# Crystals that contain ruthenium: mean nearest-neighbour distance, density and formation energy

The table below lists the mean nearest-neighbour distance, density and formation energy of 14 crystals that contain ruthenium, all calculated with r2SCAN in VASP.

| crystal | structure | mean nearest-neighbour distance (Å) | density (g/cm³) | formation energy (eV/atom) |
|---|---|---|---|---|
| Sr2NbRuO6 | I4/m | 2.12 | 6.1 | -2.737 |
| IrRu3O8 | P2/m | 1.94 | 8.2 | -1.161 |
| RuPb2BiO6 | Fm-3m | 2.18 | 9.2 | -1.121 |
| ThRu2Si2 | I4/mmm | 2.56 | 9.4 | -0.997 |
| NbAlNiRu | P4mm | 2.57 | 8.3 | -0.447 |
| Al4RuMo | Cmmm | 2.63 | 5.8 | -0.391 |
| Ta5NbRu6 | C2/m | 2.70 | 14.0 | -0.345 |
| Co3PdRuSi10 | Imm2 | 2.31 | 5.4 | -0.343 |
| TiNi2RuSi8 | P2/m | 2.34 | 4.8 | -0.283 |
| Nb2CuRu | P4/mmm | 2.72 | 9.4 | -0.038 |
| CoNi2Ru3Si3 | I-4m2 | 2.36 | 7.6 | 0.023 |
| NiRu2 | Immm | 2.59 | 11.5 | 0.080 |
| RuMo | P-3m1 | 2.68 | 11.1 | 0.204 |
| InRu2Pb3 | Fmmm | 2.83 | 11.1 | 0.313 |

Among these crystals, InRu2Pb3 has the largest mean nearest-neighbour distance, at 2.83 Å, while IrRu3O8 has the smallest, at 1.94 Å. Crystals with a higher formation energy tend to have a larger mean nearest-neighbour distance as well. An example of an exception is provided by CoNi2Ru3Si3 and Al4RuMo. The formation energy is higher for CoNi2Ru3Si3 (0.023 eV/atom) than for Al4RuMo (-0.391 eV/atom), but the mean nearest-neighbour distance is smaller for CoNi2Ru3Si3, at 2.36 Å against 2.63 Å.